Point defects in crystals that contain gold, with change in volume per atom and density of states near the Fermi level

For each of 8 point defects in crystals that contain gold, change in volume per atom and density of states near the Fermi level are given. These were obtained with PBEsol, run in VASP.

```
crystal	crystal structure	defect	change in volume (%)	DOS within 0.4 eV of the Fermi level (states/eV per atom)
LiAu3	Cu3Au type	25% Pd	1.062	0.282
Li3Au	Fm-3m	Ga-doped, cell of 32 atoms	-1.081	0.331
AuSn	NiAs type	25% Pd	-5.296	0.466
NiAuO2	P-4m2	12.5% Cl	8.303	0.643
In2Au2BiSb	P-4m2	25% Sn	0.686	0.416
YAgAu4	F-43m	In-doped, cell of 24 atoms	0.980	0.450
Al2Au	antifluorite	Zn-doped, cell of 24 atoms	-0.578	0.273
Ti3Au	Pm-3n	25% Ag	0.358	1.118
```

At 8.303 %, the change in volume per atom of NiAuO2 with 12.5% Cl is the largest in the table. The smallest is that of AuSn with 25% Pd, at -5.296 %. In this table, the density of states near the Fermi level does not follow the change in volume per atom in any clear way.